Calculated densities of states near the Fermi level of crystals that contain iron

The table lists the densities of states near the Fermi level of 13 crystals that contain iron, calculated with PBE in VASP. All structures were relaxed with LDA before these calculations. The mean atomic mass in the table is taken from the chemical formula, not from the calculations.

| crystal | mean atomic mass (u) | DOS within 0.2 eV of the Fermi level (states/eV per atom) |
|---|---|---|
| FeCoPd2B4 (Pm) | 46 | 0.301 |
| Ba2GaFeO4F2 (I4/mmm) | 50 | 0.401 |
| BaFe2S4 (I4/m) | 54 | 0.625 |
| MnFe3 (Cmmm) | 56 | 1.652 |
| Mn2FeCo (Pmmm) | 56 | 1.258 |
| MnFeCo (P3m1) | 57 | 1.375 |
| Mn2FeNi3 (Cmmm) | 57 | 1.222 |
| LaFeAsO (P4/nmm) | 71 | 0.460 |
| LaFeAsS (P4/nmm) | 75 | 0.447 |
| La2Fe3AuSi4 (P-4m2) | 75 | 0.696 |
| Mn2FePd3 (Cmmm) | 81 | 0.967 |
| LaFeAsSe (P4/nmm) | 87 | 0.613 |
| Ba2FeI6 (Fm-3m) | 121 | 0.766 |

MnFe3 shows the highest density of states near the Fermi level, 1.652 states/eV per atom, while FeCoPd2B4 shows the lowest density of states near the Fermi level, 0.301 states/eV per atom. Within this set, the density of states near the Fermi level does not follow the mean atomic mass in any clear way.